Table of defect formation energy, outward shift of the neighbours and maximum gap near the Fermi level for point defects in crystals that contain indium

For 9 point defects in crystals that contain indium, the defect formation energy, outward shift of the neighbours and maximum gap near the Fermi level were calculated with r2SCAN, using VASP 6.6.1, and are given in the following table.

| crystal | crystal structure | defect | defect formation energy (eV) | mean outward shift of neighbours (Å) | max. gap near the Fermi level (eV) |
|---|---|---|---|---|---|
| ScInN2 | P3m1 | Sc-on-In antisite (site 1 of 3), cell of 36 atoms | -4.3 | -0.04 | 1.60 |
| In4SbP3 | P-43m | P-on-Sb antisite, cell of 32 atoms | -0.6 | -0.18 | 0.43 |
| MgIn4CdSe8 | F-43m | Mg-on-In antisite, cell of 28 atoms | -0.3 | -0.03 | 1.08 |
| Al2InSb3 | Cm | Al-on-In antisite (site 2 of 2), cell of 24 atoms | 0.0 | -0.11 | 1.25 |
| KInTe2 | I4/mcm | Te vacancy, cell of 31 atoms | 2.2 | -0.27 | 1.06 |
| AlIn2N3 | Cm | N vacancy (site 2 of 6), cell of 35 atoms | 3.3 | 0.04 | 1.67 |
| AlGaIn2O6 | P-6m2 | O vacancy (next to 1 Ga and 3 In), cell of 29 atoms | 4.9 | -0.03 | 0.91 |
| Al5InN6 | Cm | Al vacancy (site 4 of 5), cell of 35 atoms | 9.2 | 0.22 | 1.89 |
| ScInO3 | R3m | Sc vacancy, cell of 34 atoms | 14.0 | 0.07 | 1.63 |

With respect to the defect formation energy, the extremes are the Sc vacancy in ScInO3 at 14.0 eV and the Sc-on-In antisite in ScInN2 at -4.3 eV. The defect formation energy and the outward shift of the neighbours tend to rise together across the table. A counterexample is provided by the Te vacancy in KInTe2 and the Sc-on-In antisite in ScInN2. The defect formation energy is 2.2 eV for the Te vacancy in KInTe2 and -4.3 eV for the Sc-on-In antisite in ScInN2, so that of the Te vacancy in KInTe2 is higher. The outward shift of the neighbours is -0.27 Å for the Te vacancy in KInTe2 and -0.04 Å for the Sc-on-In antisite in ScInN2, so that of the Te vacancy in KInTe2 is smaller. The energies listed are those of neutral defects, referred to the pure elements for the atoms added or removed.